**Calculated band gap and volume per atom for crystals that contain sodium**

Here are band gap and volume per atom for 10 crystals that contain sodium. None of these are measured. They were calculated with PBE+D3(BJ) in SIESTA. The mean atomic mass does not depend on the method. It follows from the formula.

```
crystal           mean atomic mass (u)  band gap (eV)  volume per atom (Å³)
NaNO3 (R-3c)                     17.00           2.82                12.511
NaLiO (P4/nmm)                   15.31           3.53                 9.914
Na2Sb2TeSe3 (Pm)                 81.75           0.78                26.766
Na2Zn2SeC (P4mm)                 44.62           0.84                16.661
Na2SeO4 (Fddd)                   26.99           2.86                14.166
KNa3H4 (Pm-3m)                   14.01           2.94                15.786
Na6BiSb (P-6m2)                  58.59           0.17                28.816
NaBF4 (Cmcm)                     18.30           8.07                11.919
NaLiBr2 (P4/mmm)                 47.43           4.64                23.030
NaF (rock salt)                  20.99           6.25                12.538
```

The volume per atom ranges from 9.914 Å³ for NaLiO to 28.816 Å³ for Na6BiSb. As a rule, a higher mean atomic mass comes with a larger volume per atom. The rule is not strict.

Compare NaBF4 with KNa3H4. NaBF4 has the higher mean atomic mass: 18.30 u against 14.01 u. Its volume per atom is smaller, though: 11.919 Å³ against 15.786 Å³. For the 3 crystals that contain oxygen, the mean volume per atom comes to 12.197 Å³. For all other crystals, it comes to 19.359 Å³.